### Density and mean nearest-neighbour distance across crystals of space group P4/mmm, calculated values

I ran PET-MAD-S 1.6 calculations in UPET 0.3.1 for 15 crystals of space group P4/mmm and collected their density and mean nearest-neighbour distance in the table below. Unlike the calculated columns, the mean atomic mass needs nothing beyond the formula.

```
crystal,density (g/cm³),mean atomic mass (u),mean nearest-neighbour distance (Å)
InAu2Pd,14.6,154,2.848
SnPbTe2,7.1,145,3.235
TaMo3,12.0,117,2.750
Cs2BrCl,4.2,95,3.665
GeSnSe2,5.8,87,2.922
Ga2TeSe,6.2,87,3.028
KAgBr2,4.8,77,3.242
NaSnBr2Cl,3.1,67,3.043
Nb3SnPb2O9,8.0,64,2.188
Nb2SiN,6.8,57,2.399
TaNbS2F4,4.4,52,2.106
MgPbF4,6.4,51,2.273
MgCdS2,4.4,50,2.671
SrMgCl4,2.8,42,2.838
RbAlF4,3.7,31,1.980
```

The mean nearest-neighbour distance ranges from 1.980 Å for RbAlF4 to 3.665 Å for Cs2BrCl. The data show a positive link between mean atomic mass and mean nearest-neighbour distance, although some crystals may not follow it. Not every crystal fits. Compared with KAgBr2, InAu2Pd has a higher mean atomic mass (154 u versus 77 u) but a smaller mean nearest-neighbour distance (2.848 Å versus 3.242 Å).